### Table of shear modulus, Poisson's ratio, volume per atom and transverse speed of sound for crystals that contain oxygen

The following table holds results for 7 crystals that contain oxygen, namely their shear modulus, Poisson's ratio, volume per atom and transverse speed of sound. These were computed with CHGNet 0.3.0 in the chgnet package.

| crystal | shear modulus (GPa) | Poisson's ratio | volume per atom (Å³) | transverse speed of sound (km/s) |
|---|---|---|---|---|
| MnCO3 (R-3c) | 19.4 | 0.37 | 10.85 | 2.3 |
| Mn2SeSO8 (Amm2) | 18.8 | 0.30 | 13.28 | 2.3 |
| HfSO (P2_13) | 20.4 | 0.40 | 15.45 | 1.6 |
| VIn2PO8 (Amm2) | 27.1 | 0.32 | 13.40 | 2.4 |
| HfWSi2O8 (Pm) | 78.1 | 0.34 | 10.18 | 3.2 |
| MgCdO2 (P4/mmm) | 48.5 | 0.35 | 11.99 | 2.9 |
| ZrHfNbMoO8 (P2) | 23.4 | 0.42 | 14.21 | 2.0 |

The volume per atom mostly runs against the transverse speed of sound, so that a higher transverse speed of sound tends to come with a smaller volume per atom. This does not hold for VIn2PO8 and MnCO3. Although VIn2PO8 has the higher transverse speed of sound of the two (2.4 km/s against 2.3 km/s), its volume per atom is larger, at 13.40 Å³ against 10.85 Å³. Of the crystals in the table, HfSO has the largest volume per atom, at 15.45 Å³, and HfWSi2O8 has the smallest, at 10.18 Å³.